This brief covers 10 crystals of space group Imm2. Their volume per atom and formation energy, as listed in the table, were calculated with PBE in Quantum ESPRESSO 7.5. The values of mean atomic mass derive from the composition, not from the calculations.

```
crystal     volume per atom (Å³)  mean atomic mass (u)  formation energy (eV/atom)
Si8GeC                    18.395                 30.93                      0.1842
B3SbP2                    13.637                 36.02                     -0.0840
Ti4Al7Co                  15.363                 36.61                     -0.4087
Zn4S5F3                   19.397                 39.90                     -0.7573
Ti3VSi4Ge4                14.971                 49.78                     -0.2685
MnCrSe2                   18.784                 66.22                     -0.3423
In5AsP4                   26.997                 77.29                     -0.2393
Sc2GeTe3Se                28.082                 89.19                     -0.8816
La2AlPtSi2                22.756                 92.68                     -0.9010
PdPtBr8                   28.561                 94.07                     -0.2407
```

Of all entries, the volume per atom is largest for PdPtBr8, at 28.561 Å³, and smallest for B3SbP2, at 13.637 Å³. A larger volume per atom is, for the most part, accompanied by a higher mean atomic mass. The tendency does not hold for Si8GeC compared with Ti3VSi4Ge4. Although the volume per atom of Si8GeC is larger, 18.395 Å³ as opposed to 14.971 Å³, its mean atomic mass of 30.93 u is lower than the 49.78 u of Ti3VSi4Ge4.